Crystals that contain sulfur: densities of states near the Fermi level

The densities of states near the Fermi level were calculated for 7 crystals that contain sulfur. The method is revPBE. The program is Quantum ESPRESSO 7.5. Relaxation of the structures was done earlier, with PBE. The calculations do not give the mean atomic mass. The formula does.

| crystal | mean atomic mass (u) | DOS within 0.2 eV of the Fermi level (states/eV per atom) |
|---|---|---|
| CuHgTeS (P-4m2) | 105.95 | 0.554 |
| LaTiSO2 (P4/mmm) | 50.17 | 0.414 |
| YTiSO2 (P4/mmm) | 40.17 | 0.336 |
| TiS (NiAs type) | 39.96 | 0.615 |
| NaS (CsCl type) | 27.52 | 0.945 |
| NaS (P6_3/mmc) | 27.52 | 2.047 |
| NaS (zinc blende) | 27.52 | 3.063 |

The largest value of the density of states near the Fermi level is 3.063 states/eV per atom, for NaS (zinc blende). The smallest is 0.336 states/eV per atom, for YTiSO2. The mean atomic mass and the density of states near the Fermi level tend to move in opposite directions. A higher mean atomic mass mostly goes with a lower density of states near the Fermi level. CuHgTeS is an exception. Its mean atomic mass is higher than that of YTiSO2 (105.95 u against 40.17 u). But its density of states near the Fermi level is higher: 0.554 states/eV per atom against 0.336 states/eV per atom.